### Substitution energy and maximum gap near the Fermi level for a set of point defects in crystals that contain selenium

For 11 point defects in crystals that contain selenium, the substitution energy and maximum gap near the Fermi level given here were calculated with rev-vdW-DF2, using VASP.

| crystal | crystal structure | defect | substitution energy (eV) | max. gap near the Fermi level (eV) |
|---|---|---|---|---|
| SbSeI | P2_1/c | As-doped, cell of 36 atoms | 1.42 | 1.074 |
| W4Te7Se | Pm | Mo-doped, cell of 24 atoms | -0.57 | 0.769 |
| W2Se3S | P3m1 | As-doped, cell of 24 atoms | 1.41 | 0.755 |
| Sb2Se3 | Pnma | Cl-doped, cell of 40 atoms | -0.40 | 0.681 |
| Mo4Se7S | P3m1 | W-doped, cell of 36 atoms | 0.38 | 0.654 |
| ZrSnSeS3 | P3m1 | Br-doped, cell of 24 atoms | -0.56 | 0.572 |
| Ga2SeS | R3m | Sb-doped, cell of 28 atoms | 1.97 | 0.462 |
| WMoSe4 | P-6m2 | Sc-doped, cell of 24 atoms | -0.43 | 0.340 |
| WMoTe3Se | P3m1 | As-doped, cell of 24 atoms | 0.60 | 0.335 |
| GeSb2Se4 | R3m | S-doped, cell of 28 atoms | -0.06 | 0.249 |
| ZrSe2 | CdI2 type | Mg-doped, cell of 27 atoms | 2.69 | 0.239 |

The maximum gap near the Fermi level ranges from 0.239 eV for Mg-doped ZrSe2 to 1.074 eV for As-doped SbSeI. For this set of crystals, knowing the substitution energy gives little indication of the maximum gap near the Fermi level.

Only neutral defects are treated, and the energies assume that atoms are exchanged with the pure elements.